We used MACE with MACE-MPA-0 to calculate the Young's modulus and bulk modulus of 12 crystals that contain sodium. The table shows what came out.

```
crystal       structure  Young's modulus (GPa)  bulk modulus (GPa)
NaLiAl2O4            Pc                 115.17               70.84
K3Ba2NaSn2O8         P1                  68.03               44.90
CsNaCd8Sb6         Pmmm                   9.26               20.74
NaLaTi2O6         Fm-3m                 260.68              189.59
Ba2NaCu2AgO4        P-1                  36.01               41.43
Na2HgSiO4        C222_1                  53.95               62.77
Na2ClF           P4/mmm                  42.24               26.70
NaAuO              Cmme                  15.24               33.89
NaGaCd2           F-43m                  21.05               29.44
Na7InO4            Cmmm                  56.92               38.02
NaLiNi2O4          P2/m                 165.00              107.89
NaTa2O6           Fd-3m                 137.99               87.74
```

Of all the crystals in the table, NaLaTi2O6 has the highest Young's modulus (260.68 GPa) and CsNaCd8Sb6 the lowest (9.26 GPa). When we compare the bulk modulus with the Young's modulus, we see that a higher bulk modulus usually comes with a higher Young's modulus. This does not hold for NaAuO and Na2ClF, though: the bulk modulus of NaAuO is higher (33.89 GPa compared with 26.70 GPa), yet its Young's modulus is lower than that of Na2ClF (15.24 GPa compared with 42.24 GPa). On average, the Young's modulus is 101.00 GPa for the 9 crystals that contain oxygen and 24.18 GPa for the rest.